I calculated the mean nearest-neighbour distance and surface energy of 11 films with (100) faces with SevenNet-0+D3(BJ) in SevenNet and list the results in the table below.

| crystal | crystal structure | film | mean nearest-neighbour distance (Å) | surface energy (J/m²) |
|---|---|---|---|---|
| NbPO5(100) | P4/nmm | 6.5 Å | 1.62 | 1.141 |
| SiGeO4(100) | P2_1 | 4.4 Å | 1.66 | 0.557 |
| TiO2(100) | P4_2/mnm | 9.3 Å | 1.85 | 0.997 |
| BPS4(100) | I-4 | 5.3 Å | 1.92 | 0.540 |
| YNbO4(100) | P2_1 | 5.1 Å | 2.00 | 1.117 |
| SnO2(100) | I4_1/amd | 4.0 Å | 2.02 | 0.959 |
| Sr2TiSnO6(100) | I4/m | 11.2 Å | 2.06 | 1.306 |
| Sc3InN4(100) | I4/mmm | 9.0 Å | 2.20 | 1.509 |
| Zn6Te5Se(100) | C2 | 6.4 Å | 2.54 | 0.431 |
| LaTeF(100) | P4/nmm | 8.5 Å | 2.63 | 0.805 |
| Ga2In3Sb5(100) | C2 | 20.1 Å | 2.75 | 0.613 |

I find no clear relation between the mean nearest-neighbour distance and the surface energy in this set. At the upper end of the surface energy values lies Sc3InN4(100) with 1.509 J/m². At the lower end lies Zn6Te5Se(100) with 0.431 J/m².